## Crystals of four elements: maximum atomic spin moment and mean nearest-neighbour distance

Calculated values of the maximum atomic spin moment and mean nearest-neighbour distance for 12 crystals of four elements are collected in the table. The calculations used PBE in the unnamed plane-wave code.

| crystal | max. spin moment of an atom (μB) | mean nearest-neighbour distance (Å) |
|---|---|---|
| HfZnCu2O4 (P-3m1) | 0.07 | 1.90 |
| Cs4PtRhF12 (P-3m1) | 0.55 | 2.23 |
| TiPd6Si3Ge3 (P3m1) | 0.59 | 2.53 |
| KHf2TiO6 (C2/m) | 0.62 | 2.07 |
| YTiAl2O6 (P4/mmm) | 0.95 | 1.98 |
| In4Co6AgPd (Pmm2) | 1.57 | 2.56 |
| Li2Mn3CoO8 (R-3m) | 2.25 | 1.93 |
| KCrP2S7 (C2) | 2.61 | 2.21 |
| Sr2NbFeO6 (P4/mmm) | 3.11 | 2.12 |
| FeSnBi2O6 (Cm) | 3.28 | 2.04 |
| Fe2RuBiO6 (R3) | 3.38 | 2.00 |
| Al2FeBiO6 (R3) | 3.78 | 1.96 |

No clear connection between maximum atomic spin moment and mean nearest-neighbour distance appears among the crystals listed. For the mean nearest-neighbour distance, the extremes are In4Co6AgPd at 2.56 Å and HfZnCu2O4 at 1.90 Å.